### Electron mean free path at 300 K and lattice parameter b of crystals of space group F222

The table lists the electron mean free path at 300 K and lattice parameter b of 9 crystals of space group F222, which we calculate with PBEsol in the unnamed code.

```
crystal     electron mean free path at 300 K (nm)  b (Å)
ZrTiSi2Ge2                                     10   8.56
TiNbSi2Ge2                                     17   8.43
TiTaSi2Ge2                                     16   8.41
TiMoSi2Ge2                                      5   8.40
TiSiGe                                         11   8.36
TiVSi2Ge2                                      13   8.23
TiWSi4                                          9   8.19
TiMoSi4                                         9   8.18
TiVSi4                                         15   8.04
```

The lattice parameter b and the electron mean free path at 300 K show no clear relation in this table.